Using UPET with PET-OMat-S, the bulk modulus, shear modulus and volume per atom were calculated for 11 crystals that contain gallium, and the results are gathered in the table.

| crystal | structure | bulk modulus (GPa) | shear modulus (GPa) | volume per atom (Å³) |
|---|---|---|---|---|
| GaInBi2 | P3m1 | 32 | 15.1 | 37.17 |
| AlGa6In5Sb9As3 | Cm | 43 | 24.0 | 30.99 |
| AlGaIn2Sb2As2 | Pm | 46 | 25.3 | 29.86 |
| AlGaBiAs | I2_12_12_1 | 46 | 28.6 | 28.19 |
| LiGaGe | half-Heusler | 48 | 30.9 | 18.08 |
| Ga3SbAs2 | P3m1 | 52 | 32.5 | 25.88 |
| Al4Ga2SbAs5 | P3m1 | 60 | 35.4 | 24.70 |
| Ga4SbP3 | P6_3mc | 64 | 41.2 | 22.94 |
| Al2Ga3In3P8 | C2 | 71 | 40.3 | 22.78 |
| La2AlGaNi8 | P-6m2 | 125 | 53.1 | 14.95 |
| Sc2AlGaN4 | C2/m | 203 | 113.2 | 10.32 |

Looking down the table, the crystals with a higher bulk modulus mostly show a smaller volume per atom. Still, there are departures from the trend, such as Al4Ga2SbAs5 and LiGaGe. Here Al4Ga2SbAs5 has the higher bulk modulus, at 60 GPa against 48 GPa, while its volume per atom is larger, at 24.70 Å³ against 18.08 Å³. At one end of the range sits GaInBi2, with a volume per atom of 37.17 Å³. At the other end is Sc2AlGaN4, with 10.32 Å³.